Calculated density of states near the Fermi level and mean nearest-neighbour distance of crystals of three elements

For 19 crystals of three elements, we calculated density of states near the Fermi level and mean nearest-neighbour distance with PBEsol, using VASP. The results are given in the following table. The mean atomic mass requires no calculation of the crystal. It is obtained from the formula alone.

```
crystal            mean atomic mass (u)  DOS within 0.2 eV of the Fermi level (states/eV per atom)  mean nearest-neighbour distance (Å)
AgPt2Ir (C2/m)                    172.6                                                      1.356                                 2.72
Au3IrN (Pm-3m)                    159.4                                                      0.677                                 2.28
TaNbAs2 (P3m1)                    105.9                                                      1.177                                 2.59
BaMn2Sb2 (I4/mmm)                  98.1                                                      0.878                                 2.83
GaIn3Se4 (Cmmm)                    91.3                                                      0.384                                 2.86
NiPdGe (P4/nmm)                    79.2                                                      0.163                                 2.39
TaNbCo6 (P-6m2)                    78.4                                                      0.953                                 2.45
Ti2PtSi2 (P4/mbm)                  69.4                                                      0.617                                 2.44
VMnAs (P4/nmm)                     60.3                                                      1.126                                 2.46
TiTaSi4 (F222)                     56.9                                                      0.254                                 2.53
Zr3InN4 (Pm-3m)                    55.6                                                      0.301                                 2.30
Nb5CN4 (R-3m)                      53.3                                                      0.429                                 2.18
ZnBiF6 (R-3)                       48.5                                                      0.241                                 2.01
Ti4Al3In (Cmmm)                    48.4                                                      0.891                                 2.78
TiSnC2 (R-3m)                      47.6                                                      0.214                                 2.24
LuB2C2 (P4/mbm)                    44.1                                                      0.150                                 1.73
Ni3NCl3 (Pm-3m)                    42.3                                                      0.690                                 2.25
Ti2NbC3 (P-3m1)                    37.4                                                      0.277                                 2.17
RbP3C5 (Amm2)                      26.5                                                      0.114                                 1.75
```

When the crystals are compared pairwise, the one with the larger mean nearest-neighbour distance mostly has the higher mean atomic mass too. An exception is found in Ti4Al3In and Au3IrN. The mean nearest-neighbour distance is 2.78 Å for Ti4Al3In and 2.28 Å for Au3IrN, so Ti4Al3In has the larger mean nearest-neighbour distance, while its mean atomic mass, 48.4 u, is lower than that of Au3IrN, 159.4 u. Although Au3IrN and Ni3NCl3 are very close in mean nearest-neighbour distance, at 2.28 Å and 2.25 Å, their values of the mean atomic mass, 159.4 u and 42.3 u, are clearly apart. The mean nearest-neighbour distance ranges from 1.73 Å for LuB2C2 to 2.86 Å for GaIn3Se4.